**Results for crystals of space group P-6m2: maximum zone-centre phonon frequency without LO shift, density, elastic constant C33 and longitudinal speed of sound**

The table below lists maximum zone-centre phonon frequency without LO shift, density, elastic constant C33 and longitudinal speed of sound for 11 crystals of space group P-6m2, all calculated with PET-MAD-S 1.6 in UPET 0.3.1.

```
crystal    max. phonon at Γ, no LO shift (cm⁻¹)  density (g/cm³)  C33 (GPa)  longitudinal speed of sound (km/s)
Ta2WCN2                                     738           14.977        647                               5.893
Ta2NbN3                                     727           12.754        724                               6.688
Zr2W3N5                                     614           12.204        532                               6.124
VWN2                                        569           11.604        678                               6.851
Hf2NbMoN4                                   669           11.531        533                               6.349
Zr2Mo3N5                                    604            8.182        537                               7.186
Lu4AsPSe3                                   248            7.494        137                               3.557
Nb4AlSiN2                                   526            6.891        307                               6.981
Ti4InSnC2                                   592            6.219        231                               6.228
BaAlSn                                      295            4.822         57                               4.000
MgCuSe2                                     307            4.633        129                               4.144
```

For elastic constant C33, the range runs from 57 GPa for BaAlSn up to 724 GPa for Ta2NbN3. Sorting by density mostly sorts by elastic constant C33 as well: crystals with a higher density generally show a higher elastic constant C33. The trend breaks for Zr2W3N5 and Zr2Mo3N5. With 12.204 g/cm³ against 8.182 g/cm³, the density of Zr2W3N5 is higher, while its elastic constant C33 of 532 GPa is lower than the 537 GPa of Zr2Mo3N5.